# Results for crystals that contain molybdenum: maximum atomic spin moments

This section reports maximum atomic spin moments of 13 crystals that contain molybdenum, computed with TPSS in VASP 6.6.1. Structures were taken from a prior relaxation with PBE. The mean atomic mass is not a calculated quantity. It follows directly from the chemical formula.

| crystal | structure | mean atomic mass (u) | max. spin moment of an atom (μB) |
|---|---|---|---|
| MoO2 | P4_2/mnm | 42.65 | 1.85 |
| TiIrMo2O8 | P2/m | 46.66 | 1.31 |
| La2ZnMo3O10 | I-4m2 | 49.44 | 0.69 |
| ZrHf2MoO8 | Amm2 | 56.01 | 1.71 |
| HfIrMo2O8 | C2/m | 57.55 | 1.32 |
| AlCo6Mo | P4/mmm | 59.57 | 1.31 |
| NbCo6Mo | P4/mmm | 67.81 | 0.48 |
| TaNb2Co8Mo | P-4m2 | 77.85 | 0.48 |
| TaCo6Mo | P4/mmm | 78.81 | 0.46 |
| Co6WMo | P4/mmm | 79.17 | 0.39 |
| Co6WMo | P-6m2 | 79.17 | 0.41 |
| FeMo3 | R-3m | 85.92 | 2.15 |
| HfMoSe4 | P-4m2 | 98.39 | 1.75 |

The largest maximum atomic spin moment in the table belongs to FeMo3 (2.15 μB), the smallest to Co6WMo (P4/mmm) (0.39 μB). No clear dependence of the mean atomic mass on the maximum atomic spin moment can be read from the table. The mean maximum atomic spin moment is 0.59 μB over the 6 crystals that contain cobalt and 1.54 μB over all other entries.

The results say nothing about whether every crystal listed can be produced. Some of them exist only on paper.